# Table of transverse speed of sound and shear modulus for crystals of space group Pnnm

Transverse speed of sound and shear modulus of 14 crystals of space group Pnnm, from PET-OMAD-S calculations in UPET. Unlike the other columns, mean atomic mass follows directly from the formula.

\begin{tabular}{lrrr}
\hline
crystal & transverse speed of sound (km/s) & mean atomic mass (u) & shear modulus (GPa) \\
\hline
RuP2 & 4.28 & 54.3 & 116 \\
CaBr2 & 1.70 & 66.6 & 10 \\
OsS2 & 3.55 & 84.8 & 117 \\
RuAs2 & 3.46 & 83.6 & 100 \\
FeP2 & 5.10 & 39.3 & 138 \\
FeSe2 & 3.49 & 71.3 & 91 \\
W2C & 2.87 & 126.6 & 140 \\
RuSb2 & 2.82 & 114.9 & 72 \\
MgCl2 & 2.87 & 31.7 & 20 \\
FeAs2 & 3.47 & 68.6 & 93 \\
InSe & 1.67 & 96.9 & 18 \\
InS & 1.96 & 73.4 & 20 \\
FeTe2 & 2.82 & 103.7 & 66 \\
CaI2 & 1.32 & 98.0 & 7 \\
\hline
\end{tabular}

The highest transverse speed of sound belongs to FeP2 at 5.10 km/s, the lowest transverse speed of sound to CaI2 at 1.32 km/s. Mostly, a crystal with a higher shear modulus also has a higher transverse speed of sound. For W2C the shear modulus is higher than for FeSe2 (140 GPa, 91 GPa), but the transverse speed of sound is lower (2.87 km/s, 3.49 km/s). Likewise, RuSb2 has a higher shear modulus than MgCl2 (72 GPa against 20 GPa) but a lower transverse speed of sound (2.82 km/s against 2.87 km/s).